The calculations used PBEsol in VASP and cover 10 films with (11-20) faces. For each, the table gives the ionisation energy, surface energy and mean nearest-neighbour distance.

\begin{tabular}{lrrrrr}
\hline
crystal & crystal structure & film & ionisation energy (eV) & surface energy (J/m²) & mean nearest-neighbour distance (Å) \\
\hline
LaCuO2(11-20) & R-3m & 9.5 Å & 3.433 & 0.79 & 1.921 \\
GeS(11-20) & R3m & 5.6 Å & 4.723 & 0.42 & 2.335 \\
Bi4Te3(11-20) & R-3m & 9.0 Å & 4.178 & 0.47 & 2.961 \\
Ga5SbAs4(11-20) & R3m & 6.1 Å & 4.925 & 0.66 & 2.466 \\
Pb2TeSe(11-20) & R-3m & 8.9 Å & 4.761 & 0.34 & 2.904 \\
ZnCdO2(11-20) & R3m & 8.4 Å & 5.712 & 0.75 & 1.975 \\
AlGa3AsP3(11-20) & R3m & 3.9 Å & 5.599 & 0.68 & 2.305 \\
CuAgBr2(11-20) & R3m & 8.1 Å & 5.486 & 0.04 & 2.453 \\
Cd2HgTe2Se(11-20) & P3m1 & 9.0 Å & 5.259 & 0.23 & 2.686 \\
ZrSiC2(11-20) & P6\_3mc & 6.7 Å & 3.654 & 1.52 & 1.905 \\
\hline
\end{tabular}

Of all crystals listed, Bi4Te3(11-20) has the largest mean nearest-neighbour distance (2.961 Å), while ZrSiC2(11-20) has the smallest mean nearest-neighbour distance (1.905 Å). There is a tendency for the surface energy to be lower where the mean nearest-neighbour distance is larger. The tendency does not hold for Bi4Te3(11-20) and CuAgBr2(11-20). Although Bi4Te3(11-20) has a larger mean nearest-neighbour distance, 2.961 Å compared with 2.453 Å, its surface energy of 0.47 J/m² is higher than the 0.04 J/m² of CuAgBr2(11-20). The comparison of Ga5SbAs4(11-20) with GeS(11-20) also departs from the tendency. The mean nearest-neighbour distance is 2.466 Å for Ga5SbAs4(11-20) and 2.335 Å for GeS(11-20), so it is larger for Ga5SbAs4(11-20). The surface energy of Ga5SbAs4(11-20), 0.66 J/m², is nonetheless higher than the 0.42 J/m² obtained for GeS(11-20).